Calculated maximum zone-centre phonon frequency without LO shift, mean nearest-neighbour distance and formation energy for a set of crystals of two elements

For each of 9 crystals of two elements, we calculated the maximum zone-centre phonon frequency without LO shift, mean nearest-neighbour distance and formation energy with MS2, using VASP.

\begin{tabular}{lrrr}
\hline
crystal & max. phonon at Γ, no LO shift (cm⁻¹) & mean nearest-neighbour distance (Å) & formation energy (eV/atom) \\
\hline
SnSe (rock salt) & 69 & 2.9866 & -0.4075 \\
SiGe (zinc blende) & 426 & 2.4052 & 0.0473 \\
TaC (rock salt) & 559 & 2.2240 & -0.5769 \\
TiAl (P4/mmm) & 307 & 2.8011 & -0.4218 \\
CaSe (rock salt) & 174 & 2.9733 & -2.1380 \\
LaAl6 (Pm-3m) & 600 & 2.6776 & 0.4801 \\
TiIn (P4/mmm) & 257 & 2.9600 & -0.2618 \\
WAs2 (I4/mmm) & 202 & 2.6437 & 0.1817 \\
HfN (rock salt) & 510 & 2.2480 & -1.8486 \\
\hline
\end{tabular}

On the whole, the larger the mean nearest-neighbour distance, the lower the maximum zone-centre phonon frequency without LO shift. The rule does not hold for every pair. Although TiAl has the larger mean nearest-neighbour distance (2.8011 Å, compared with 2.6437 Å for WAs2), its maximum zone-centre phonon frequency without LO shift of 307 cm⁻¹ is higher than the 202 cm⁻¹ of WAs2. LaAl6 and SiGe also go against the tendency: LaAl6 has the larger mean nearest-neighbour distance (2.6776 Å against 2.4052 Å), yet its maximum zone-centre phonon frequency without LO shift is higher than that of SiGe (600 cm⁻¹ against 426 cm⁻¹).